# Table of surface energy and mean nearest-neighbour distance for films with (100) faces

For 7 films with (100) faces, the surface energy and mean nearest-neighbour distance were calculated with PET-MAD-S 1.6 using UPET. The results are given in the table below.

```json
[
  {"crystal": "Si2C(100)", "crystal structure": "Imm2", "film": "9.7 Å", "surface energy (J/m²)": 1.8, "mean nearest-neighbour distance (Å)": 1.9268},
  {"crystal": "Si3GeC2(100)", "crystal structure": "I-4m2", "film": "8.1 Å", "surface energy (J/m²)": 1.5, "mean nearest-neighbour distance (Å)": 1.9392},
  {"crystal": "Ti2N(100)", "crystal structure": "I4_1/amd", "film": "10.3 Å", "surface energy (J/m²)": 2.1, "mean nearest-neighbour distance (Å)": 2.0275},
  {"crystal": "NaFeAs(100)", "crystal structure": "P4/nmm", "film": "3.9 Å", "surface energy (J/m²)": 1.1, "mean nearest-neighbour distance (Å)": 2.4203},
  {"crystal": "TiVGe2(100)", "crystal structure": "Immm", "film": "3.6 Å", "surface energy (J/m²)": 1.8, "mean nearest-neighbour distance (Å)": 2.5531},
  {"crystal": "TiMo(100)", "crystal structure": "Cmmm", "film": "7.8 Å", "surface energy (J/m²)": 2.7, "mean nearest-neighbour distance (Å)": 2.5983},
  {"crystal": "Mg6SiGeSn(100)", "crystal structure": "Imm2", "film": "6.9 Å", "surface energy (J/m²)": 0.9, "mean nearest-neighbour distance (Å)": 2.7298}
]
```

In this set of crystals, the mean nearest-neighbour distance varied without any apparent dependence on the surface energy. Grouping the crystals showed that the 3 that contain titanium had an average surface energy of 2.2 J/m², while the remaining ones had an average of 1.3 J/m².